### Calculated width of the top valence band, volume per atom and minimum direct gap of crystals with the zinc-blende structure

For 9 crystals with the zinc-blende structure, the width of the top valence band, volume per atom and minimum direct gap were calculated with PBEsol using the unnamed plane-wave code, and the results are collected below.

\begin{tabular}{lrrr}
\hline
crystal & top valence band width (eV) & volume per atom (Å³) & minimum direct gap (eV) \\
\hline
KI & 0.07 & 60.5 & 3.98 \\
GaP & 3.51 & 20.1 & 1.80 \\
ZnTe & 2.71 & 27.9 & 1.24 \\
BP & 5.60 & 11.5 & 3.38 \\
ZnSe & 2.79 & 22.4 & 1.24 \\
TlBr & 1.38 & 48.8 & 2.91 \\
SiC & 4.75 & 10.3 & 4.45 \\
BaO & 1.30 & 25.2 & 3.56 \\
AlP & 2.84 & 20.5 & 3.15 \\
\hline
\end{tabular}

Crystals with a larger volume per atom tend to have a smaller width of the top valence band. The trend does not hold for ZnTe and BaO, among others: ZnTe has the larger volume per atom of the two (27.9 Å³ against 25.2 Å³) but a larger width of the top valence band (2.71 eV against 1.30 eV). Here the volume per atom does not rise or fall monotonically along the group: BP 11.5 Å³, AlP 20.5 Å³, GaP 20.1 Å³. For the 3 crystals that contain phosphorus, the mean volume per atom comes to 17.4 Å³. The other crystals average 32.5 Å³.